### Calculated band gaps for crystals that contain germanium

The band gaps shown for the following 9 crystals that contain germanium were obtained by calculation, with PBE+D3 as the method and Quantum ESPRESSO 7.5 as the code. The structures used here come from an earlier relaxation with PBE+D3(BJ). The mean atomic mass in the table follows from the chemical formula alone.

| crystal | structure | mean atomic mass (u) | band gap (eV) |
|---|---|---|---|
| GeBi2I2 | R-3m | 148.9 | 0.00 |
| GeSnBi4Te8 | Cm | 146.3 | 0.21 |
| GeSnBi2Sb2Te8 | Cm | 133.8 | 0.17 |
| CdGeI4 | Pm | 115.4 | 1.81 |
| GeSn2Se6 | C2/m | 87.1 | 0.00 |
| GeSeS | P3m1 | 61.2 | 0.00 |
| CdGeCl6 | R3 | 49.7 | 2.43 |
| ZnGeN2 | P-6m2 | 41.5 | 0.00 |
| Ge2CO2 | I-4m2 | 37.9 | 1.42 |

The 3 crystals that contain tin have a mean band gap of 0.13 eV, while the others have a mean of 0.94 eV. No clear trend links the mean atomic mass to the band gap in the data shown.

The band gaps here come from PBE+D3, which usually underestimates them compared with measurement.